The following table gives effective electron mass, formation energy and band gap for 14 crystals of space group R3 that contain oxygen. These are calculated values, obtained with VASP 6.6.1 at the r2SCAN level.

| crystal | electron mass (mₑ) | formation energy (eV/atom) | band gap (eV) |
|---|---|---|---|
| CsHgAs3O6 | 1.02 | -1.244 | 1.899 |
| Li2TiTeO6 | 0.97 | -2.251 | 2.936 |
| AlCoBi2O6 | 0.92 | -1.771 | 1.495 |
| Li2ZrTeO6 | 0.77 | -2.374 | 3.740 |
| Ag6AsPO6 | 0.77 | -0.819 | 1.685 |
| Li2HfTeO6 | 0.77 | -2.421 | 3.970 |
| TaNbAg2O6 | 0.76 | -2.188 | 2.260 |
| LaLuYScO6 | 0.62 | -3.768 | 4.416 |
| Y2ScGaO6 | 0.53 | -3.355 | 4.853 |
| La2LuInO6 | 0.49 | -3.247 | 3.962 |
| Y2ScInO6 | 0.49 | -3.372 | 4.488 |
| YAl3O6 | 0.47 | -3.427 | 5.894 |
| Al3InO6 | 0.39 | -2.936 | 4.473 |
| Cd2SiSnO6 | 0.25 | -1.921 | 2.314 |

Of the crystals listed, Ag6AsPO6 has the highest formation energy (-0.819 eV/atom) and LaLuYScO6 the lowest (-3.768 eV/atom). On the whole, crystals with a larger band gap have a lower formation energy. This does not hold for every pair. Y2ScGaO6 has the larger band gap (4.853 eV against 4.416 eV for LaLuYScO6), yet its formation energy is higher: -3.355 eV/atom against -3.768 eV/atom. Down one group of the periodic table, the formation energy drops step by step: Li2TiTeO6 -2.251 eV/atom, Li2ZrTeO6 -2.374 eV/atom, Li2HfTeO6 -2.421 eV/atom.